For 12 crystals of space group I4/mmm, the table gives the density and volume per atom as obtained from PET-OMAD-S+D3(BJ) calculations carried out with UPET.

| crystal | density (g/cm³) | volume per atom (Å³) |
|---|---|---|
| Y2ScInN4 | 6.352 | 12.862 |
| NaLi4F5 | 2.740 | 8.832 |
| Al2Fe | 5.048 | 12.041 |
| Nb2PbBi2O9 | 8.675 | 13.056 |
| PbF4 | 6.377 | 14.749 |
| Sc2GaN3 | 5.361 | 10.411 |
| Sr2Ca2AsPBr2 | 4.081 | 26.502 |
| Li2La2Ti3O10 | 5.258 | 11.058 |
| Na2HgO2 | 6.316 | 14.647 |
| Li2MgSb2O7 | 4.834 | 11.269 |
| Ba2SnO4 | 6.824 | 15.899 |
| Sr2ZnN2 | 4.986 | 17.893 |

Knowing the volume per atom of a crystal in this table tells us little about its density. Density follows directly from two quantities: the mean atomic mass and the volume per atom. Dividing the first, in u, by the second, in Å³, and multiplying by 1.6605 gives the density in g/cm³. The mean density is 4.277 g/cm³ for the 3 crystals that contain lithium and 6.002 g/cm³ for all other crystals in the table.